This table holds the effective electron mass and minimum direct gap of 14 crystals of space group Cm. The numbers come from LDA calculations run in SIESTA. Structure relaxation was a separate step. It used another method, PBE. Note the difference: the mean atomic mass is not computed. It is fixed by the formula.

| crystal | electron mass (mₑ) | minimum direct gap (eV) | mean atomic mass (u) |
|---|---|---|---|
| Mg2Cd3HgTe6 | 0.065 | 0.696 | 113 |
| HfCdO3 | 0.332 | 2.087 | 68 |
| ScIn5N6 | 0.080 | 0.444 | 59 |
| Ga5InP6 | 0.089 | 1.037 | 54 |
| AlIn3O6 | 0.161 | 0.844 | 47 |
| Y3AlO6 | 0.470 | 3.370 | 39 |
| MgZn4O5 | 0.188 | 1.187 | 37 |
| MgZn2O3 | 0.219 | 1.487 | 34 |
| Al2GaInO6 | 0.272 | 1.884 | 33 |
| AlGa3O6 | 0.259 | 2.324 | 33 |
| Mg2ScGa3O8 | 0.293 | 2.394 | 31 |
| AlGaO3 | 0.306 | 2.911 | 29 |
| Sc3AlO6 | 1.570 | 3.647 | 26 |
| Al2GaBN4 | 0.352 | 3.254 | 24 |

Compare the effective electron mass and minimum direct gap columns. Mostly, where the effective electron mass is larger, the minimum direct gap is larger too. Take HfCdO3 and Mg2ScGa3O8. The effective electron mass of HfCdO3 is larger (0.332 mₑ vs. 0.293 mₑ), but its minimum direct gap is smaller (2.087 eV vs. 2.394 eV). This goes against the trend. Sc3AlO6 has the largest effective electron mass in the table, with 1.570 mₑ. Mg2Cd3HgTe6 has the smallest effective electron mass, with 0.065 mₑ.

Some of these crystals are known only on paper. These calculations do not tell us which ones can be made.